Table of maximum shift of a host atom and defect formation energy for lithium interstitials

This entry collects maximum shift of a host atom and defect formation energy for 14 lithium interstitials. The values come from PET-OMat-S calculations carried out in UPET 0.3.1.

| crystal | crystal structure | defect | max. shift of a host atom (Å) | defect formation energy (eV) |
|---|---|---|---|---|
| BP | zinc blende | Li interstitial, cell of 55 atoms | 0.054 | 0.951 |
| SiGe | Cmc2_1 | Li interstitial, +2.4% biaxial strain in the (10-10) plane, cell of 33 atoms | 0.065 | -0.148 |
| InP | zinc blende | Li interstitial, cell of 33 atoms | 0.074 | -0.652 |
| SiC | P6_3mc | Li interstitial, cell of 33 atoms | 0.079 | 1.313 |
| SrIn2P2 | P6_3/mmc | Li interstitial, cell of 31 atoms | 0.092 | -0.387 |
| AlN | zinc blende | Li interstitial, cell of 33 atoms | 0.103 | 1.065 |
| ZnS | wurtzite | Li interstitial, cell of 37 atoms | 0.116 | -0.133 |
| BeSe | zinc blende | Li interstitial, cell of 55 atoms | 0.116 | 0.272 |
| Al3InC3 | P-6m2 | Li interstitial, cell of 29 atoms | 0.129 | -0.573 |
| PbSe | I4/mmm | Li interstitial, +1% biaxial strain in the (001) plane, cell of 33 atoms | 0.325 | -0.735 |
| LiAuS | Fddd | Li interstitial, cell of 25 atoms | 0.459 | -0.515 |
| RbBr | rock salt | Li interstitial, cell of 33 atoms | 0.473 | 0.295 |
| CsCaCl3 | Cmmm | Li interstitial, −1.5% biaxial strain in the (110) plane, cell of 31 atoms | 0.593 | 0.205 |
| AlIn5N6 | P3m1 | Li interstitial, cell of 37 atoms | 1.236 | 0.237 |

In this table there is no clear relation between the defect formation energy and the maximum shift of a host atom. In terms of maximum shift of a host atom, the Li interstitial in AlIn5N6 comes top with 1.236 Å and the Li interstitial in BP bottom with 0.054 Å. Only neutral defects are considered, and the pure elements serve as the source and sink of atoms for their energies.